The following table gives calculated elastic constant C44 and band gap for 6 crystals that contain aluminium. The calculations used WC and were carried out with SIESTA 5.4.2.

| crystal | C44 (GPa) | band gap (eV) |
|---|---|---|
| AlF3 (ReO3 type) | 115 | 7.42 |
| AlInAs2 (I-42d) | 43 | 0.81 |
| AlGa2Sb3 (I-4m2) | 38 | 0.35 |
| AlSb (Pa-3) | 32 | 0.00 |
| Al2SbAs (R3m) | 30 | 0.50 |
| Al2In (CdI2 type) | 2 | 0.00 |

Across the table, the elastic constant C44 mostly rises with the band gap, though not in every case. One case that departs from this is Al2SbAs, whose band gap of 0.50 eV exceeds the 0.35 eV of AlGa2Sb3, while its elastic constant C44 of 30 GPa is lower than the 38 GPa of AlGa2Sb3. Averaged over the 3 crystals that contain antimony, the band gap is 0.28 eV, while the remaining crystals average 2.74 eV.